The table lists 17 crystals with the Heusler structure together with their formation energy, density and lattice parameter a, calculated with PET-OMat-S in UPET 0.3.1.

```
crystal  formation energy (eV/atom)  density (g/cm³)   a (Å)
NaLi2As                       -0.60              2.8  6.4334
Li2BSb                         0.40              4.0  6.2169
Li2NdSm                        0.14              4.6  7.6108
NaSrIn2                       -0.27              4.7  7.8586
Li2NdIn                       -0.33              5.3  7.0086
Al2CuAg                       -0.02              6.3  6.2089
TiAlFe2                       -0.45              6.3  5.8230
VMn2Si                        -0.54              6.9  5.6767
CrAlCo2                       -0.25              7.0  5.7052
AlFeCo2                       -0.36              7.2  5.6919
ErYCu2                        -0.26              7.8  6.8976
ZnNi2C                         0.85              7.9  5.4612
MgZn2Hg                        0.06              8.0  6.6592
MnCo2Ge                       -0.27              8.6  5.7356
NbCo2Ag                        0.16              9.6  6.0490
FeCoPd2                        0.11              9.9  6.0381
TmInAu2                       -0.70             13.6  6.9228
```

- The formation energy ranges from -0.70 eV/atom for TmInAu2 to 0.85 eV/atom for ZnNi2C.
- Within this table, the formation energy and the density show no clear relation.
- A mean formation energy of -0.43 eV/atom is found for the 3 crystals that contain indium, and one of -0.07 eV/atom for the rest.